## Basal-plane Drude plasma energies across a set of crystals of two elements

For 17 crystals of two elements, the table gives the basal-plane Drude plasma energies obtained from r2SCAN calculations in the unnamed code. Unlike the other columns, the mean atomic mass comes from the formula rather than from the calculations.

```
crystal           basal-plane Drude plasma energy (eV)  mean atomic mass (u)
TaV (P4/mmm)                                       7.3                 115.9
Au3Pt (P-6m2)                                      7.8                 196.5
Ru2W (I4/mmm)                                      7.9                 128.7
NbGa3 (I4/mmm)                                     2.1                  75.5
Ti2Ta3 (I4/mmm)                                    6.5                 127.7
AlCu3 (P4/mmm)                                     9.0                  54.4
CuPt (R-3m)                                        8.1                 129.3
TaC2 (P6/mmm)                                     10.1                  68.3
TiGa3 (P4/mmm)                                     5.5                  64.3
Al4Ag (I4/mmm)                                     9.9                  43.2
Ba2N (R-3m)                                        2.6                  96.2
Zr3C2 (R-3m)                                       3.5                  59.5
NbP (WC type)                                      1.9                  61.9
TiP (NiAs type)                                    3.6                  39.4
RhRu (WC type)                                     8.0                 102.0
LaPd2 (P6/mmm)                                     4.3                 117.2
PdSn (NiAs type)                                   7.9                 112.6
```

In this table, the mean atomic mass and the basal-plane Drude plasma energy show no clear relation. Among these crystals, TaC2 has the highest basal-plane Drude plasma energy, at 10.1 eV, while NbP has the lowest, at 1.9 eV.